With PBEsol in GPAW 26.7.0, we calculate the density of states near the Fermi level and net spin moment per atom of 10 crystals of two elements and list them below. The calculations start from crystal structures that PBE has already relaxed. We obtain the mean atomic mass from the formula alone, not from the calculations.

| crystal | structure | mean atomic mass (u) | DOS within 0.2 eV of the Fermi level (states/eV per atom) | net moment per atom (μB) |
|---|---|---|---|---|
| CoAg | CsCl type | 83 | 1.2 | 0.9 |
| MnAs | Pnma | 65 | 1.1 | 0.0 |
| CrH2 | fluorite | 18 | 0.6 | 0.3 |
| FeRh | CsCl type | 79 | 1.0 | 2.1 |
| NiCu5 | P-6m2 | 63 | 0.5 | 0.0 |
| CrF2 | P4_2/mnm | 30 | 0.5 | 0.0 |
| NiPd | CsCl type | 83 | 1.5 | 0.5 |
| LuNi5 | P6/mmm | 78 | 1.2 | 0.2 |
| MnAl | P4/mmm | 41 | 0.5 | 1.2 |
| FeNi | P4mm | 57 | 0.8 | 1.6 |

Crystals with a higher mean atomic mass mostly have a higher density of states near the Fermi level as well. The tendency fails for NiCu5 against CrH2: the mean atomic mass of NiCu5 is higher (63 u versus 18 u), and still its density of states near the Fermi level is lower (0.5 states/eV per atom versus 0.6 states/eV per atom).